We begin with a table of 8 crystals of two elements and their effective hole mass and minimum direct gap. The values come from calculations with mBJ, carried out in VASP 6.6.1. These calculations start from structures that had been relaxed with HSE06, not with the method used for the values themselves. The mean atomic mass in the table is not a result of the calculations. It follows directly from the formula.

```
crystal    structure  hole mass (mₑ)  mean atomic mass (u)  minimum direct gap (eV)
CdSe        wurtzite           0.424                 95.69                      2.0
CdS      zinc blende           0.548                 72.23                      2.6
CdS             P3m1           0.599                 72.23                      2.6
HfO2          Pca2_1           2.117                 70.16                      6.2
Ta2O5           C2/m           1.666                 63.13                      4.7
CaF2        fluorite           2.333                 26.02                     10.2
Al4C3           R-3m           0.782                 20.57                      2.7
SiC      zinc blende           0.509                 20.05                      5.5
```

Of all the crystals listed, CaF2 has the largest effective hole mass, at 2.333 mₑ. The smallest effective hole mass belongs to CdSe, at 0.424 mₑ. Crystals with a larger minimum direct gap tend to have a larger effective hole mass as well. An exception is SiC. Its minimum direct gap (5.5 eV) is larger than that of CdS (P3m1) (2.6 eV), while its effective hole mass (0.509 mₑ) is smaller than that of CdS (P3m1) (0.599 mₑ).